# A look at densities of states near the Fermi level in crystals that contain germanium

Here are 9 crystals that contain germanium, with their densities of states near the Fermi level as calculated with PBEsol+D3(BJ) using GPAW. Structural relaxation was done beforehand, with r2SCAN. The column for mean atomic mass is the exception here: it is read off the formula, not computed.

```
crystal     structure  mean atomic mass (u)  DOS within 0.2 eV of the Fermi level (states/eV per atom)
SrZn2Ge2       I4/mmm                 72.73                                                       0.23
SiGe2C          P-4m2                 46.34                                                       0.06
Ge3Sn            P3m1                 84.15                                                       0.09
CdAu2GeTe4       Amm2                136.17                                                       0.45
SrCd2Ge2       I4/mmm                 91.54                                                       0.40
Sr2CdGeO5        Pmm2                 48.92                                                       0.14
Na6ZnGe2         C2/m                 38.73                                                       0.09
Ba2CdGeO5        Pmm2                 59.97                                                       0.15
CdAu2GeSe4       Amm2                111.86                                                       0.43
```

Where the density of states near the Fermi level is higher, the mean atomic mass is mostly higher too. Not every pair fits. With a density of states near the Fermi level of 0.15 states/eV per atom, Ba2CdGeO5 is ahead of Ge3Sn at 0.09 states/eV per atom, but its mean atomic mass of 59.97 u is lower than the 84.15 u of Ge3Sn. Split the table in two. The 5 crystals that contain cadmium average 0.31 states/eV per atom in density of states near the Fermi level, the remainder 0.12 states/eV per atom. Looking at density of states near the Fermi level alone, CdAu2GeTe4 leads with 0.45 states/eV per atom, and SiGe2C trails with 0.06 states/eV per atom.